Listed below are 14 films with (110) faces together with their minimum direct gap and surface energy. All values were obtained from r2SCAN calculations performed in VASP.

```
crystal,crystal structure,film,minimum direct gap (eV),surface energy (J/m²)
BSi2As(110),I-42d,3.6 Å,0.7,1.3
AlP(110),zinc blende,7.7 Å,2.1,1.0
NbBiO4(110),Cmc2_1,3.8 Å,3.5,0.4
ZnO(110),zinc blende,6.4 Å,1.7,1.1
Sc4InN5(110),I4/mmm,9.0 Å,1.3,1.2
HgS(110),zinc blende,10.4 Å,0.8,0.2
MgZnO2(110),P4/mmm,17.0 Å,3.4,0.9
KCl(110),CsCl type,7.9 Å,5.0,0.2
TaAlO4(110),I4_1md,4.6 Å,4.4,1.2
HfO2(110),I4_1/amd,7.0 Å,4.0,2.0
BeSnAs2(110),I-42d,15.8 Å,1.0,0.8
ZnSnSb2(110),I-42d,4.4 Å,1.0,0.5
BN(110),zinc blende,7.7 Å,3.7,3.0
Rb2Se(110),antifluorite,11.5 Å,2.1,0.2
```

Within the present data, the minimum direct gap gives little indication of the surface energy.